Computed ionisation energy and minimum direct gap of films that contain arsenic

For 17 films that contain arsenic, we calculated the ionisation energy and minimum direct gap with LAK in VASP, and the results are collected below. The geometries used here come from an earlier relaxation with r2SCAN.

```
crystal            crystal structure    film  ionisation energy (eV)  minimum direct gap (eV)
Al2InBi2As(010)                   Cm   8.9 Å                     4.6                      1.1
Al3GaBiAs3(11-20)                R3m  10.3 Å                     4.8                      1.2
In3SbAsP(100)                   Imm2  10.9 Å                     4.9                      0.9
BSi2As(110)                    I-42d   3.6 Å                     4.9                      0.8
Al3AsPN(010)                    Imm2   7.4 Å                     5.0                      1.2
MgBe2As2(11-20)                P-3m1   7.5 Å                     5.0                      1.6
Al5SbAs2P2(010)                 Imm2   4.0 Å                     5.1                      1.8
InAs(110)                zinc blende  17.2 Å                     5.2                      1.0
GaIn4As5(11-20)                  R3m   8.5 Å                     5.2                      1.4
AlIn2As3(010)                   Imm2  18.9 Å                     5.3                      1.4
GaAs(110)                zinc blende   6.0 Å                     5.3                      1.3
In3As2P(100)                    Imm2   8.5 Å                     5.3                      1.5
BAs(110)                 zinc blende   6.8 Å                     5.6                      1.9
Al2GaAs2P(11-20)                P3m1   7.9 Å                     5.7                      2.0
AlAs(10-10)                 wurtzite   6.9 Å                     5.7                      2.5
Al2AsP(11-20)                    R3m   7.9 Å                     5.9                      2.1
RbAsF6(11-20)                    R-3  11.4 Å                    10.0                      6.6
```

The minimum direct gap ranges from 0.8 eV for BSi2As(110) up to 6.6 eV for RbAsF6(11-20). Broadly speaking, crystals whose minimum direct gap is larger mostly have a higher ionisation energy too. This does not hold for MgBe2As2(11-20) and GaAs(110). The minimum direct gap of MgBe2As2(11-20) is larger (1.6 eV against 1.3 eV), but its ionisation energy of 5.0 eV is lower than the 5.3 eV of GaAs(110).